Films that contain carbon and their mean nearest-neighbour distance and work function

This table covers 8 films that contain carbon. It shows the mean nearest-neighbour distance and work function of each. The values were computed with PBE, using VASP.

| crystal | crystal structure | film | mean nearest-neighbour distance (Å) | work function (eV) |
|---|---|---|---|---|
| Zr4Hf2C3N3(100) | C2/m | 14.7 Å | 2.229 | 3.19 |
| HfNbC2(110) | P4/mmm | 6.9 Å | 2.222 | 3.34 |
| TiTaC2(110) | P4/mmm | 4.4 Å | 2.146 | 3.43 |
| HfNb2C3(100) | C2/m | 9.6 Å | 2.185 | 3.67 |
| Ta2NbC3(001) | I4/mmm | 20.2 Å | 2.197 | 3.77 |
| Ta2VC3(10-10) | P-3m1 | 10.8 Å | 2.068 | 4.18 |
| Ta2NbSiC2(110) | I4mm | 8.7 Å | 2.195 | 4.27 |
| TaW2CN2(010) | Amm2 | 8.8 Å | 2.136 | 4.62 |

Crystals with a larger work function mostly have a smaller mean nearest-neighbour distance. This is a tendency, not a strict rule. An exception: Ta2NbC3(001) has a work function of 3.77 eV, above the 3.43 eV of TiTaC2(110). Its mean nearest-neighbour distance, 2.197 Å, is larger than the 2.146 Å of TiTaC2(110). The largest mean nearest-neighbour distance belongs to Zr4Hf2C3N3(100), with 2.229 Å. The smallest belongs to Ta2VC3(10-10), with 2.068 Å.